Calculated elastic constant C11, Grüneisen parameter and Poisson's ratio for crystals that contain gallium

Below are elastic constant C11, Grüneisen parameter and Poisson's ratio for 12 crystals that contain gallium. All numbers come from PET-OMAD-S calculations run in UPET.

```
crystal      structure  C11 (GPa)  Grüneisen parameter at 300 K  Poisson's ratio
Al2GaN3          P-3m1     554.30                           1.7             0.23
GaN        zinc blende     260.45                           0.9             0.26
GaAuO2        P6_3/mmc     244.53                           1.4             0.34
Ti3Ga         P6_3/mmc     202.64                           0.2             0.30
LiGa2Pt        Heusler     113.05                           2.0             0.41
Ga4SbAs2P          R3m     112.81                           0.7             0.26
Al2GaInP4        P-42m     111.44                           0.5             0.29
AlGa2InP4        I-42m     108.24                           0.5             0.28
Li3Ga2            R-3m      98.23                           1.4             0.19
GaIn2Sb2P        I-4m2      89.43                           0.7             0.29
Al3GaSb4         P-43m      73.23                           0.5             0.25
Ga2CdSe4           I-4      52.00                           0.6             0.26
```

Of all entries, LiGa2Pt has the highest Poisson's ratio (0.41) and Li3Ga2 the lowest (0.19). The Poisson's ratio and the elastic constant C11 do not follow each other in any clear way here.